Calculations with PBE, performed in CP2K 2026.2, provide the effective hole mass and band gap of the 7 sheets that contain tellurium gathered in the following table. The structures used here had previously been relaxed with r2SCAN.

```
crystal,hole mass (mₑ),band gap (eV)
Ga4Te3Se3,0.189,0.495
Sc4Te3Se3,0.228,0.517
PbSb2Te4,0.260,0.752
Pb3BiSb5Te12,0.307,0.804
Bi4Te3Se3,0.578,0.817
PbBi2Te4,0.601,0.971
Pb3Bi5SbTe12,0.849,0.943
```

Crystals with a larger band gap tend to have a larger effective hole mass as well. An example of an exception is provided by PbBi2Te4 and Pb3Bi5SbTe12. The band gap is larger for PbBi2Te4 (0.971 eV) than for Pb3Bi5SbTe12 (0.943 eV), but the effective hole mass is smaller for PbBi2Te4, at 0.601 mₑ against 0.849 mₑ.

Consider Pb3BiSb5Te12 and Bi4Te3Se3: their band gaps nearly coincide (0.804 eV and 0.817 eV), whereas the effective hole mass is 0.307 mₑ for the former and 0.578 mₑ for the latter. The 4 crystals that contain bismuth have a mean effective hole mass of 0.584 mₑ, compared with 0.226 mₑ for the rest. Of all entries, Pb3Bi5SbTe12 shows the largest effective hole mass and Ga4Te3Se3 the smallest.